Crystals of space group Pmm2 that contain iodine, mean nearest-neighbour distance and lattice parameter c

The table below holds the mean nearest-neighbour distance and lattice parameter c for 7 crystals of space group Pmm2 that contain iodine. All values are computed with PBEsol in GPAW.

```
crystal   mean nearest-neighbour distance (Å)   c (Å)
CsGeI2Br                                 2.97  8.1863
CsGeI2Cl                                 2.90  8.0564
SrCdAsI                                  2.82  6.7804
CaMgAsI                                  2.72  6.7495
AgAsPI                                   2.56  6.0980
CuAsPI                                   2.50  5.6298
ZnHgPI                                   2.46  6.1641
```

The lattice parameter c ranges from 5.6298 Å for CuAsPI up to 8.1863 Å for CsGeI2Br. I see a tendency for crystals with a larger lattice parameter c to have a larger mean nearest-neighbour distance too, with some exceptions.

This does not hold for ZnHgPI and AgAsPI: ZnHgPI has the larger lattice parameter c of the two, 6.1641 Å against 6.0980 Å, and still the smaller mean nearest-neighbour distance, 2.46 Å against 2.56 Å. For the 3 crystals that contain phosphorus, the lattice parameter c averages 5.9640 Å, against 7.4432 Å for the remaining ones.